**Table of defect formation energy, maximum shift of a host atom and maximum gap near the Fermi level for point defects in crystals that contain germanium**

This table holds calculated values of the defect formation energy, maximum shift of a host atom and maximum gap near the Fermi level for 13 point defects in crystals that contain germanium. All calculations used r2SCAN and were run in VASP.

```
crystal    crystal structure                                                       defect  defect formation energy (eV)  max. shift of a host atom (Å)  max. gap near the Fermi level (eV)
Ge4Te3S                   Pm          Ge vacancy (next to 2 S and 2 Te), cell of 31 atoms                         -0.29                           0.85                               0.563
SiGe                    Imm2  Si-on-Ge antisite (next to 3 Ge and 1 Si), cell of 32 atoms                          0.03                           0.04                               0.694
GeSnSeS                  R3m                           Se-on-S antisite, cell of 28 atoms                          0.03                           0.08                               0.379
Si5Ge2C                  I-4                           Ge-on-C antisite, cell of 32 atoms                          0.72                           0.34                               0.210
ZnGeP2                 P-4m2                          Zn-on-Ge antisite, cell of 32 atoms                          0.75                           0.04                               0.429
Si2GeN4               P2_1/m            Ge-on-Si antisite (site 1 of 2), cell of 28 atoms                          2.74                           0.08                               4.216
SiGe2               I4_1/amd                                 Si vacancy, cell of 29 atoms                          3.23                           0.26                               0.339
YTaGe2O8               I-4m2                    O vacancy (site 1 of 2), cell of 35 atoms                          3.79                           0.34                               2.931
Cd4SiGeO8               P2/m                   O vacancy (next to 1 Si), cell of 27 atoms                          4.31                           0.23                               0.571
Si3Ge5                 P-43m                            Si interstitial, cell of 33 atoms                          4.61                           0.09                               0.527
Ge3N4                   P31c                   Ge vacancy (site 1 of 2), cell of 27 atoms                          9.04                           0.53                               0.757
Mg4SiGeO8               P3m1                   Mg vacancy (site 2 of 2), cell of 27 atoms                         11.11                           0.08                               4.170
Si2GeSnO8                 Pm                   Si vacancy (site 2 of 2), cell of 47 atoms                         14.30                           0.32                               2.352
```

In this table, the defect formation energy and the maximum shift of a host atom show no clear relation.